**Computed values: maximum gap near the Fermi level, substitution energy and change in volume per atom of fluorine-doped crystals that contain oxygen**

Calculations with r2SCAN in VASP 6.6.1 gave the maximum gap near the Fermi level, substitution energy and change in volume per atom of 12 fluorine-doped crystals that contain oxygen. These values are collected in the table.

```
crystal   crystal structure                     defect  max. gap near the Fermi level (eV)  substitution energy (eV)  change in volume (%)
Cs3TaO8               I-42m  F-doped, cell of 24 atoms                                2.02                    −2.736                 3.227
Sr2PdO3                Immm  F-doped, cell of 30 atoms                                0.49                    −1.180                 0.930
Li3ClO                Pm-3m  F-doped, cell of 40 atoms                                5.47                     2.356                 2.783
AlInO3             P6_3/mmc  F-doped, cell of 30 atoms                                2.65                     1.183                 2.075
YClO                 P4/nmm  F-doped, cell of 24 atoms                                5.09                     2.212                −0.586
Zr3TiO8               I-42m  F-doped, cell of 24 atoms                                3.39                     0.330                 1.418
TaNO                 P2_1/c  F-doped, cell of 24 atoms                                2.24                     0.705                 0.578
ZnCdO2                 P3m1  F-doped, cell of 32 atoms                                0.21                    −0.857                 1.158
LiNbO2             P6_3/mmc  F-doped, cell of 32 atoms                                0.49                     1.940                 0.963
Mg7ZnO8                P2/m  F-doped, cell of 32 atoms                                4.06                     2.788                 3.280
Na2MoO4              spinel  F-doped, cell of 28 atoms                                3.12                     0.571                 0.389
ScZnGaO4                R3m  F-doped, cell of 28 atoms                                2.59                     0.874                 2.266
```

- In most pairs of crystals, the one with the higher substitution energy also has the larger maximum gap near the Fermi level.
- F-doped LiNbO2 and F-doped Zr3TiO8 break the tendency. With 1.940 eV, the substitution energy of F-doped LiNbO2 is higher than the 0.330 eV of F-doped Zr3TiO8. Its maximum gap near the Fermi level, 0.49 eV, is smaller than the 3.39 eV of F-doped Zr3TiO8.
- For F-doped Li3ClO, the maximum gap near the Fermi level is 5.47 eV. No other crystal here reaches that. At the other end stands F-doped ZnCdO2, with 0.21 eV.

The defects are neutral. Their energies are for atoms exchanged with the pure elements.